### Point defects in crystals that contain scandium: distance to the site's neighbours, substitution energy and density of states near the Fermi level

The table lists the distance to the site's neighbours, substitution energy and density of states near the Fermi level of 11 point defects in crystals that contain scandium, calculated with PBEsol in the unnamed code.

```
crystal   crystal structure                                                               defect  mean distance to neighbours (Å)  substitution energy (eV)  DOS within 0.4 eV of the Fermi level (states/eV per atom)
ScZr3Co8                R3m                                           Lu-doped, cell of 48 atoms                             2.87                       0.4                                                       1.25
Sc2C              CdI2 type                                           Si-doped, cell of 27 atoms                             2.52                       1.6                                                       0.85
ScTe              NiAs type    Y-doped, +1% biaxial strain in the (0001) plane, cell of 36 atoms                             3.01                      -0.2                                                       0.75
Sc5Ge3             P6_3/mcm                                           Ti-doped, cell of 32 atoms                             2.78                       0.4                                                       0.72
ScInCu             P6_3/mmc                                            Y-doped, cell of 36 atoms                             3.10                       0.0                                                       0.70
Sc4GaPt3               R-3m                                           Si-doped, cell of 32 atoms                             3.00                       0.1                                                       0.64
ScAl                   R-3m  Cd-doped, +4.5% biaxial strain in the (111) plane, cell of 32 atoms                             3.01                       0.1                                                       0.60
Mg3Sc2Ru             P4/mmm                                           Li-doped, cell of 54 atoms                             3.13                       0.0                                                       0.47
Sc3B5As8                 Pm                                            C-doped, cell of 32 atoms                             1.57                       2.0                                                       0.32
ScTaC2                 R-3m                                            B-doped, cell of 28 atoms                             2.30                       1.1                                                       0.19
ScInSe2                 R3m                                            P-doped, cell of 28 atoms                             2.63                       1.4                                                       0.14
```

In this set, the distance to the site's neighbours is largest for Li-doped Mg3Sc2Ru (3.13 Å) and smallest for C-doped Sc3B5As8 (1.57 Å). Crystals with a larger distance to the site's neighbours tend to have a lower substitution energy. Compare Y-doped ScInCu and Y-doped ScTe: Y-doped ScInCu has the larger distance to the site's neighbours, 3.10 Å against 3.01 Å, yet its substitution energy of 0.0 eV is higher than the -0.2 eV found for Y-doped ScTe. All defects are taken as neutral. Their energies refer to atoms exchanged with the pure elements.